## Calculated values of mean nearest-neighbour distance, electron affinity and surface energy for films with (11-20) faces that contain nitrogen

For 6 films with (11-20) faces that contain nitrogen, the mean nearest-neighbour distance, electron affinity and surface energy were calculated with r2SCAN using the unnamed plane-wave code. The results are given in the table below.

| crystal | crystal structure | film | mean nearest-neighbour distance (Å) | electron affinity (eV) | surface energy (J/m²) |
|---|---|---|---|---|---|
| MgCN2(11-20) | P6_3/mmc | 6.5 Å | 1.4387 | 1.79 | 0.792 |
| AlBPN(11-20) | P3m1 | 11.1 Å | 1.7242 | 3.24 | 1.379 |
| InN(11-20) | wurtzite | 10.7 Å | 2.1192 | 4.90 | 1.526 |
| GaInSbN(11-20) | R3m | 5.8 Å | 2.1318 | 4.74 | 0.472 |
| YScInN3(11-20) | P3m1 | 8.4 Å | 2.1905 | 2.57 | 2.274 |
| In5P3N2(11-20) | R3m | 7.8 Å | 2.2777 | 4.50 | 0.546 |

The electron affinity and the surface energy did not show any consistent trend with respect to each other in this set. Of the crystals in the table, YScInN3(11-20) had the highest surface energy (2.274 J/m²) and GaInSbN(11-20) the lowest surface energy (0.472 J/m²).